# Crystals of four elements and their calculated density, mean nearest-neighbour distance and formation energy

These 8 crystals of four elements are listed with their density, mean nearest-neighbour distance and formation energy, which we calculated with LDA in CP2K. Mean atomic mass is read off the composition, so it is not a result of the runs.

| crystal | structure | density (g/cm³) | mean atomic mass (u) | mean nearest-neighbour distance (Å) | formation energy (eV/atom) |
|---|---|---|---|---|---|
| InB5P3N3 | Amm2 | 3.25 | 25 | 1.633 | 0.01 |
| YAlGa2N4 | Pm | 5.25 | 39 | 1.929 | -1.18 |
| Al5InPN5 | P3m1 | 3.97 | 29 | 1.936 | -1.32 |
| Si5GePbC5 | Cm | 5.31 | 40 | 1.941 | 0.38 |
| ScAlGaN3 | Imm2 | 5.36 | 31 | 2.054 | -1.40 |
| LaIn4Bi3O12 | Pm | 8.67 | 71 | 2.175 | -1.82 |
| Al4CoNi3Si4 | P2_1/m | 4.74 | 38 | 2.300 | -0.46 |
| Cr2AsIBr2 | Pmm2 | 5.43 | 78 | 2.493 | -0.45 |

The highest density belongs to LaIn4Bi3O12, at 8.67 g/cm³, and the lowest density to InB5P3N3, at 3.25 g/cm³. As the density goes up, the mean atomic mass mostly goes up with it. Take ScAlGaN3 and YAlGa2N4: the density is higher for ScAlGaN3 (5.36 g/cm³ against 5.25 g/cm³), but the mean atomic mass is lower (31 u against 39 u).

Volumes from LDA are usually slightly smaller than measured ones, and densities correspondingly slightly higher. Whether all of these crystals can be made is not something these calculations show. Some exist only on paper so far.